# Crystals of three elements: mean nearest-neighbour distance, formation energy, density and refractive index at 193 nm

This table presents the mean nearest-neighbour distance, formation energy, density and refractive index at 193 nm of 7 crystals of three elements. The values were computed with BEEF-vdW using VASP 6.6.1.

```
crystal,structure,mean nearest-neighbour distance (Å),formation energy (eV/atom),density (g/cm³),refractive index at 193 nm
Cu4TeSe5,I4/m,2.6091,0.0172,6.6,1.26
CdCN2,R-3m,1.5320,0.0454,4.5,2.17
AgAuBi8,C222,3.0409,0.0723,10.3,0.69
SrGeO3,cubic perovskite,2.0935,-2.2315,6.0,2.30
ZnCN2,R-3m,1.4789,-0.0216,3.9,2.01
Ag4TeSe5,I4/m,2.7821,-0.0254,6.8,1.12
SrSiO3,cubic perovskite,2.0038,-2.7504,5.4,2.31
```

As a rule, those crystals whose formation energy is higher have a refractive index at 193 nm that is lower. Not every crystal fits. CdCN2 has a higher formation energy than Ag4TeSe5 (0.0454 eV/atom against -0.0254 eV/atom), but a higher refractive index at 193 nm (2.17 against 1.12). The refractive index at 193 nm ranges from 0.69 for AgAuBi8 to 2.31 for SrSiO3.